Entries: 17 crystals of space group P4/mmm that contain oxygen. For each, longitudinal speed of sound and transverse speed of sound as calculated with PBEsol (VASP 6.6.1).

```
crystal	longitudinal speed of sound (km/s)	transverse speed of sound (km/s)
RbLaSn2O6	6.36	3.65
SrSn2PbO6	6.01	3.41
TiSiPb2O6	6.30	3.58
SrCdO2	5.43	3.02
BaCdO2	4.62	2.41
ZnCuO2	6.19	2.83
K2TaNbO6	7.87	4.61
BaPdO2	5.16	2.86
KLaTi2O6	7.99	4.53
SrFeO2	6.32	3.77
Rb2Hf2O5	4.74	2.55
CdCoO2	5.41	2.27
NaCuO	5.34	3.05
WMoO6	8.41	4.68
Sr2LiAuO4	4.96	2.75
LuBi2BrO4	3.84	2.18
Mg3ZnO4	8.41	4.98
```

In most rows a higher longitudinal speed of sound goes with a higher transverse speed of sound. ZnCuO2 and NaCuO go against the trend. Longitudinal speed of sound: 6.19 km/s and 5.34 km/s. Transverse speed of sound: 2.83 km/s and 3.05 km/s, so the transverse speed of sound of ZnCuO2 is lower.

These calculations do not show whether all of these crystals can be made. Some exist only on paper.